For 6 crystals that contain iridium, r2SCAN+SOC calculations in the unnamed plane-wave code yield the volume per atom and formation energy shown in the table. The mean atomic mass column reflects the formula of each crystal, not a computed value.

| crystal | mean atomic mass (u) | volume per atom (Å³) | formation energy (eV/atom) |
|---|---|---|---|
| IrGeP (Pmn2_1) | 98.6 | 15.915 | −0.526 |
| PdIrGe2 (Pmc2_1) | 111.0 | 15.848 | −0.400 |
| TiZnIr2 (Heusler) | 124.4 | 14.053 | −0.779 |
| AlIrWMo (Pmmm) | 124.7 | 14.832 | −0.292 |
| Ir3Ge (I4/mcm) | 162.3 | 14.287 | −0.074 |
| PtIrWMo (Pmmm) | 166.8 | 14.972 | −0.273 |

The mean atomic mass and the formation energy mostly increase together across the table. One exception is TiZnIr2 compared with IrGeP. Its mean atomic mass is higher (124.4 u against 98.6 u), while its formation energy is lower (−0.779 eV/atom against −0.526 eV/atom). The formation energy ranges from −0.779 eV/atom for TiZnIr2 up to −0.074 eV/atom for Ir3Ge.